# Elastic constant C12 and maximum zone-centre phonon frequency without LO shift for a set of crystals that contain rubidium

With SevenNet-0 in SevenNet 0.13.0, the elastic constant C12 and maximum zone-centre phonon frequency without LO shift were calculated for 7 crystals that contain rubidium. The table collects the results.

| crystal | structure | C12 (GPa) | max. phonon at Γ, no LO shift (cm⁻¹) |
|---|---|---|---|
| CsRb3H2Br2 | I4/mmm | 3 | 455 |
| Rb3AgO2 | R-3c | 16 | 490 |
| Rb3K3Cu2O2 | P-4m2 | 11 | 254 |
| RbLiSO | P3m1 | 33 | 833 |
| RbZn2BBr2O3 | R32 | 31 | 1211 |
| RbCdBr3 | cubic perovskite | 16 | 135 |
| CsRb3I2Br2 | I4/mmm | 5 | 80 |

As a tendency, maximum zone-centre phonon frequency without LO shift and elastic constant C12 rise together. Entries with a higher maximum zone-centre phonon frequency without LO shift generally show a higher elastic constant C12. One exception is CsRb3H2Br2: its maximum zone-centre phonon frequency without LO shift is higher than that of RbCdBr3 (455 cm⁻¹ against 135 cm⁻¹), yet its elastic constant C12 is lower, at 3 GPa against 16 GPa. Of all entries, RbZn2BBr2O3 has the highest maximum zone-centre phonon frequency without LO shift (1211 cm⁻¹) and CsRb3I2Br2 the lowest (80 cm⁻¹). The 4 crystals that contain oxygen have a mean maximum zone-centre phonon frequency without LO shift of 697 cm⁻¹. For the others, the mean is 223 cm⁻¹.